Point defects in crystals that contain sulfur and their calculated change in volume per atom, substitution energy and distance to the site's neighbours

The following table reports calculated values of the change in volume per atom, substitution energy and distance to the site's neighbours for 10 point defects in crystals that contain sulfur, obtained at the rev-vdW-DF2 level in VASP.

| crystal | crystal structure | defect | change in volume (%) | substitution energy (eV) | mean distance to neighbours (Å) |
|---|---|---|---|---|---|
| Ta2CuS4 | P3m1 | Br-doped, cell of 28 atoms | 0.91 | 1.08 | 2.32 |
| WMoSeS3 | P3m1 | Nb-doped, cell of 24 atoms | 0.24 | −0.90 | 2.45 |
| NbWTe2S2 | P-6m2 | Fe-doped, cell of 24 atoms | −2.32 | 0.33 | 2.62 |
| HfReSe2S2 | P-6m2 | As-doped, +2.4% biaxial strain in the (0001) plane, cell of 24 atoms | −0.85 | 1.95 | 2.66 |
| Sn2SeS3 | P3m1 | Sb-doped, cell of 24 atoms | 0.12 | 0.91 | 2.67 |
| TaWSeS3 | P3m1 | Te-doped, cell of 36 atoms | 0.92 | 0.83 | 2.73 |
| Pd2Se3S | P2_1 | I-doped, cell of 24 atoms | 2.08 | 0.74 | 2.73 |
| WMo3Te6S2 | P-6m2 | I-doped, cell of 36 atoms | 1.81 | 1.04 | 2.82 |
| GeSb2S4 | R3m | P-doped, cell of 28 atoms | −1.69 | 1.08 | 2.83 |
| GeSb2Te3S | R3m | Cd-doped, cell of 28 atoms | −0.95 | −0.26 | 3.05 |

At one end of the range of distances to the site's neighbours stands Cd-doped GeSb2Te3S with 3.05 Å, at the other Br-doped Ta2CuS4 with 2.32 Å. Within this table, the distance to the site's neighbours and the change in volume per atom show no clear relation to each other. The comparison of I-doped WMo3Te6S2 and P-doped GeSb2S4 is instructive: their distances to the site's neighbours, 2.82 Å and 2.83 Å, nearly coincide, yet their changes in volume per atom of 1.81 % and −1.69 % are clearly apart.

Throughout, the defects are taken to be neutral, and their energies are referred to the pure elements with which atoms are exchanged.